The 11 elemental crystals in the table below are compared by their density, elastic constant C44, Young's modulus and elastic constant C12, which were computed with UPET 0.3.1 at the PET-OMat-S level.

| crystal | structure | density (g/cm³) | C44 (GPa) | Young's modulus (GPa) | C12 (GPa) |
|---|---|---|---|---|---|
| C | diamond | 3.50 | 538.85 | 1066.42 | 136 |
| Re | fcc | 20.47 | 195.28 | 411.15 | 256 |
| W | bcc | 18.88 | 137.67 | 366.17 | 194 |
| Ni | fcc | 9.05 | 128.35 | 242.86 | 168 |
| Zr | P6/mmm | 6.54 | 33.86 | 112.21 | 82 |
| Ta | P6/mmm | 16.11 | 4.67 | 106.85 | 169 |
| Ta | bcc | 16.46 | 38.41 | 97.26 | 168 |
| Sb | R-3m | 6.31 | 23.43 | 50.34 | 30 |
| V | bcc | 6.30 | 1.16 | 34.67 | 131 |
| Sn | fcc | 7.04 | 11.75 | 21.45 | 44 |
| Rb | fcc | 1.55 | 2.77 | 4.93 | 2 |

There is a tendency in the table for a higher elastic constant C12 to go together with a higher density, even if not every crystal fits it. Not all crystals fit this pattern, as the case of C and Sn shows: the elastic constant C12 of C is higher (136 GPa against 44 GPa), while its density is lower (3.50 g/cm³ against 7.04 g/cm³). The two ends of the range of density are Re, with the highest density of 20.47 g/cm³, and Rb, with the lowest density of 1.55 g/cm³.